Below are 11 films that contain barium. The density of states near the Fermi level and work function shown for them are PBE results from Quantum ESPRESSO.

| crystal | crystal structure | film | DOS within 0.2 eV of the Fermi level (states/eV per atom) | work function (eV) |
|---|---|---|---|---|
| Ba2InBi(010) | Amm2 | 10.6 Å | 1.02 | 2.9 |
| BaHfZn2(110) | P4/mmm | 7.5 Å | 1.01 | 2.8 |
| Ba2AlAs(010) | – | 8 Å, Al at the surface | 1.01 | 2.9 |
| Ba6AlGa2As3(010) | – | 8 Å, Ga at the surface | 0.98 | 2.9 |
| BaCoCuAs2(100) | I-4m2 | 8.3 Å | 0.69 | 3.7 |
| BaZrO2(11-20) | R3m | 3.7 Å | 0.66 | 2.2 |
| BaZn2Al2(100) | – | 9 Å, Zn at the surface | 0.56 | 3.3 |
| BaAl4(100) | – | 9 Å, Al at the surface | 0.51 | 3.5 |
| Ba3Al3SiGe2(10-10) | R32 | 6.6 Å | 0.40 | 3.2 |
| Ba4Ca6N5(11-20) | – | 9 Å, Ba at the surface | 0.36 | 2.0 |
| Ba2Ca3Si10(11-20) | – | 10 Å, Ba at the surface | 0.23 | 3.0 |

Ba2InBi(010) has the highest density of states near the Fermi level here, 1.02 states/eV per atom. Ba2Ca3Si10(11-20) has the lowest, 0.23 states/eV per atom. Sorting by density of states near the Fermi level does not sort the work function. The two look unrelated in this set of crystals. 3 of the crystals contain arsenic. Their average density of states near the Fermi level comes to 0.89 states/eV per atom. The other crystals average 0.59 states/eV per atom.